The table below lists the minimum direct gap and ionisation energy of 16 films that contain aluminium, all calculated with LAK in VASP. All calculations start from crystal structures relaxed with PBE.

```
crystal	crystal structure	film	minimum direct gap (eV)	ionisation energy (eV)
Al2AsP(11-20)	P3m1	9.9 Å	2.4	5.89
LiAlO2(001)	P4_12_12	6.3 Å	4.4	6.69
AlN(11-20)	wurtzite	9.4 Å	3.5	6.11
Sc3Al2N5(001)	–	11 Å, Al at the surface	0.9	5.53
Al2BiAs(11-20)	P3m1	6.4 Å	0.8	4.77
TaAlO4(110)	C2/m	3.6 Å	4.7	7.68
AlGaInP3(010)	Cm	8.0 Å	2.1	5.87
AlInP2(11-20)	R3m	4.1 Å	2.6	6.10
GaAlP2(11-20)	R3m	3.9 Å	2.7	6.19
Al5B5Sb2As8(11-20)	–	9 Å, Sb at the surface	1.1	4.93
AlB3N4(11-20)	P3m1	6.8 Å	2.6	5.58
Al2O3(10-11)	R-3c	6.0 Å	5.8	8.62
Al2SbP(11-20)	R3m	4.1 Å	2.3	5.73
AlB2N3(100)	Imm2	5.5 Å	3.4	6.02
AlGaIn2As4(010)	Cm	6.3 Å	1.0	5.33
AlSb(110)	zinc blende	17.6 Å	1.7	5.01
```

If you sort the crystals by ionisation energy, the minimum direct gap generally climbs along with it, if not at every single step. Not every crystal fits, though. Sc3Al2N5(001) has a higher ionisation energy than Al5B5Sb2As8(11-20) (5.53 eV against 4.93 eV), yet a smaller minimum direct gap (0.9 eV against 1.1 eV).